**Mean nearest-neighbour distance and work function across films with (001) faces**

For 7 films with (001) faces, the table gives the mean nearest-neighbour distance and work function as PBE calculations in VASP yield them.

```
crystal         crystal structure                     film  mean nearest-neighbour distance (Å)  work function (eV)
Co3NiSi4(001)                   –   9 Å, Ni at the surface                                 2.31                 4.7
NiSbS(001)                  P2_13                   11.9 Å                                 2.39                 4.7
CoIrSi2(001)                 P2_1                    9.3 Å                                 2.36                 4.6
Ni3CuSiSn(001)                  –  13 Å, Si at the surface                                 2.45                 4.4
Ni3Ag2Sn2(001)               C2/m                   10.2 Å                                 2.55                 4.2
Mg2Cd(001)                   Cmcm                    7.6 Å                                 3.07                 3.9
Cs2Mo(001)                   Pnma                   18.9 Å                                 4.06                 2.0
```

As a rule, the crystals with the larger mean nearest-neighbour distance show the smaller work function. Compare NiSbS(001) with CoIrSi2(001): the mean nearest-neighbour distance of NiSbS(001), 2.39 Å, exceeds that of CoIrSi2(001), 2.36 Å, yet the work function of NiSbS(001), 4.7 eV, is larger than the 4.6 eV of CoIrSi2(001).